### Films with (110) faces: minimum direct gap and ionisation energy

Below are minimum direct gap and ionisation energy of 19 films with (110) faces, calculated with r2SCAN using VASP. The crystal structures used here were relaxed with PBE first.

| crystal | crystal structure | film | minimum direct gap (eV) | ionisation energy (eV) |
|---|---|---|---|---|
| SrCa2F6(110) | – | 10 Å, F at the surface | 7.31 | 8.29 |
| SiO2(110) | C222_1 | 4.4 Å | 6.21 | 8.75 |
| KBH4(110) | F-43m | 9.5 Å | 6.10 | 6.81 |
| SrCa2Br2F4(110) | – | 10 Å, Br at the surface | 4.68 | 7.95 |
| Al2O3(110) | C2/m | 5.7 Å | 4.67 | 7.49 |
| KI(110) | CsCl type | 6.1 Å | 3.85 | 5.36 |
| ZnS(110) | zinc blende | 3.9 Å | 3.29 | 6.40 |
| SiC(110) | zinc blende | 14.0 Å, H-capped | 2.13 | 5.26 |
| SnO2(110) | I-42d | 8.3 Å | 1.95 | 8.43 |
| GaN(110) | zinc blende | 11.3 Å | 1.80 | 5.98 |
| CdS(110) | zinc blende | 16.7 Å | 1.78 | 6.26 |
| CdSe(110) | zinc blende | 11.0 Å | 1.61 | 5.97 |
| PbTe(110) | rock salt | 13.9 Å | 1.17 | 4.97 |
| GaP(110) | zinc blende | 5.8 Å | 1.13 | 5.65 |
| Si(110) | diamond | 15.5 Å, H-capped | 1.12 | 4.81 |
| InSb(110) | zinc blende | 9.3 Å | 0.98 | 4.80 |
| InAs(110) | zinc blende | 17.5 Å | 0.60 | 5.09 |
| HgTe(110) | zinc blende | 11.8 Å | 0.56 | 5.12 |
| ZnO(110) | rock salt | 10.7 Å | 0.36 | 5.21 |

Crystals with a larger minimum direct gap mostly have a higher ionisation energy too. Compare KBH4(110) and SnO2(110): the minimum direct gap of KBH4(110) is larger (6.10 eV against 1.95 eV), while its ionisation energy is lower (6.81 eV against 8.43 eV).

KI(110) is likewise an exception. Compared with CdS(110), it has the larger minimum direct gap (3.85 eV against 1.78 eV), while its ionisation energy (5.36 eV) is lower than that of CdS(110) (6.26 eV). SiO2(110) and KBH4(110) have nearly the same minimum direct gap (6.21 eV, 6.10 eV) but clearly different ionisation energy: 8.75 eV vs 6.81 eV. The highest ionisation energy belongs to SiO2(110) (8.75 eV) and the lowest to InSb(110) (4.80 eV).